## Calculated electron affinity and band gap: films that contain arsenic

Calculated electron affinity and band gap are given here for 14 films that contain arsenic. The method is HSE06, and the program is VASP 6.6.1. The structures used here come from an earlier relaxation with PBEsol.

| crystal | crystal structure | film | electron affinity (eV) | band gap (eV) |
|---|---|---|---|---|
| Al3InBi3As(010) | Cm | 4.4 Å | 3.318 | 1.80 |
| BiAsO4(001) | I4_1/a | 5.8 Å | 4.149 | 4.01 |
| ZnSnAs2(110) | I-42d | 6.2 Å | 4.786 | 0.47 |
| AlGaInAs3(11-20) | P3m1 | 6.2 Å | 4.600 | 0.90 |
| In2SbAs(11-20) | R3m | 4.5 Å | 3.363 | 1.95 |
| Al3SbAs2(100) | Imm2 | 10.3 Å | 4.349 | 1.27 |
| Al4AsP3(11-20) | R3m | 7.8 Å | 4.132 | 1.99 |
| AlGa2SbAs2(010) | Imm2 | 8.3 Å | 3.789 | 1.41 |
| In3SbAs2(11-20) | P3m1 | 8.8 Å | 3.770 | 1.40 |
| RhAsTe(001) | P2_13 | 15.4 Å | 4.605 | 0.61 |
| AlGa2BAs4(11-20) | P3m1 | 9.6 Å | 3.855 | 1.54 |
| GaInSbAs(11-20) | P3m1 | 4.3 Å | 3.445 | 2.16 |
| Al5Sb3As2(100) | I-4m2 | 4.2 Å | 3.565 | 1.98 |
| B7As5N2(110) | – | 12 Å, N at the surface | 4.482 | 0.59 |

The band gap is largest for BiAsO4(001) (4.01 eV). It is smallest for ZnSnAs2(110) (0.47 eV). In most pairs of crystals, the one with the larger band gap has the smaller electron affinity. One exception is BiAsO4(001). Its band gap of 4.01 eV exceeds the 1.80 eV of Al3InBi3As(010). Its electron affinity, 4.149 eV, is nevertheless larger than the 3.318 eV of Al3InBi3As(010). Al4AsP3(11-20) and In3SbAs2(11-20) form another exception. Al4AsP3(11-20) has the larger band gap of the two, at 1.99 eV against 1.40 eV. Its electron affinity, however, is larger than that of In3SbAs2(11-20), at 4.132 eV against 3.770 eV.